Calculated mean nearest-neighbour distances for crystals that contain titanium

The table lists mean nearest-neighbour distances for 7 crystals that contain titanium, calculated with r2SCAN in VASP 6.6.1. Unlike the other columns, the mean atomic mass comes from the formula and was not calculated.

```
crystal              mean nearest-neighbour distance (Å)  mean atomic mass (u)
TiTaN2 (P4/mmm)                                    2.160                 64.21
TiSiO4 (P2)                                        1.685                 23.32
TiPtSi (Pnma)                                      2.470                 90.34
TiNi2PtSi4 (Pm)                                    2.334                 59.08
TiSi2O6 (C2/c)                                     1.645                 22.23
La3Ti2AlO9 (P4/mmm)                                2.080                 45.56
TiO (C2/m)                                         2.043                 31.93
```

For the mean nearest-neighbour distance, the two ends of the table are TiSi2O6 at 1.645 Å and TiPtSi at 2.470 Å. There is a tendency for the mean nearest-neighbour distance to be larger in crystals whose mean atomic mass is higher. Compare TiTaN2 with TiNi2PtSi4. With 64.21 u, TiTaN2 has a higher mean atomic mass than TiNi2PtSi4 (59.08 u), and still its mean nearest-neighbour distance of 2.160 Å is smaller than that of TiNi2PtSi4, which is 2.334 Å.